## Calculated volume per atom and density for crystals that contain tellurium

Calculated volume per atom and density for 11 crystals that contain tellurium. Method PBE, program unnamed. Mean atomic mass: taken from the formula, not computed.

| crystal | structure | volume per atom (Å³) | density (g/cm³) | mean atomic mass (u) |
|---|---|---|---|---|
| Mg5NiTe6 | P-3m1 | 25.49 | 5.1 | 79 |
| BiTe5 | P4/mmm | 52.36 | 4.5 | 141 |
| Ti2PtTe2 | P6/mmm | 23.82 | 7.6 | 109 |
| BeTe6 | P-4m2 | 31.35 | 5.9 | 111 |
| Mg7Te | Fm-3m | 23.58 | 2.6 | 37 |
| HgTe | P3m1 | 36.79 | 7.4 | 164 |
| As2Te | P4_2/mmc | 28.25 | 5.4 | 92 |
| HfMoTe6 | P-31m | 29.88 | 7.2 | 130 |
| Cd3HgTe4 | P4/mmm | 28.84 | 7.5 | 131 |
| Ca2TeSe | P4/mmm | 29.71 | 4.0 | 72 |
| Sc4Te | Pm-3m | 27.99 | 3.6 | 61 |

In most rows a higher mean atomic mass goes with a larger volume per atom. Ti2PtTe2 vs Ca2TeSe: the mean atomic mass of Ti2PtTe2 is higher (109 u vs 72 u), its volume per atom smaller (23.82 Å³ vs 29.71 Å³). Contrary to the trend. Another exception: the mean atomic mass of Cd3HgTe4 is higher than that of BeTe6 (131 u vs. 111 u), yet the volume per atom of Cd3HgTe4 is smaller (28.84 Å³ vs. 31.35 Å³).